## Germanium-doped crystals that contain phosphorus and their change in volume per atom and maximum gap near the Fermi level

The table below covers 9 germanium-doped crystals that contain phosphorus. The change in volume per atom and maximum gap near the Fermi level in it were calculated with PBE, using GPAW.

| crystal | crystal structure | defect | change in volume (%) | max. gap near the Fermi level (eV) |
|---|---|---|---|---|
| Na3BP2 | P2_1/c | Ge-doped, cell of 24 atoms | 1.589 | 1.357 |
| AlP | zinc blende | Ge-doped, cell of 54 atoms | -0.199 | 1.311 |
| Al4AsP3 | P-4m2 | Ge-doped, +1.5% biaxial strain in the (001) plane, cell of 32 atoms | 1.256 | 1.136 |
| Al2AsP | P3m1 | Ge-doped, cell of 36 atoms | 0.404 | 0.989 |
| BP | wurtzite | Ge-doped, cell of 36 atoms | 0.842 | 0.873 |
| Al7As6P | Imm2 | Ge-doped, cell of 28 atoms | 0.757 | 0.848 |
| Al4SbAsP2 | P-42m | Ge-doped, cell of 32 atoms | 0.991 | 0.377 |
| AlIn4P5 | R3m | Ge-doped, cell of 30 atoms | 0.823 | 0.344 |
| LiP5 | Pna2_1 | Ge-doped, cell of 24 atoms | 1.095 | 0.216 |

Change in volume per atom and maximum gap near the Fermi level don't seem to be connected in any clear way for these crystals. For change in volume per atom, the two ends are Ge-doped Na3BP2 at 1.589 % and Ge-doped AlP at -0.199 %.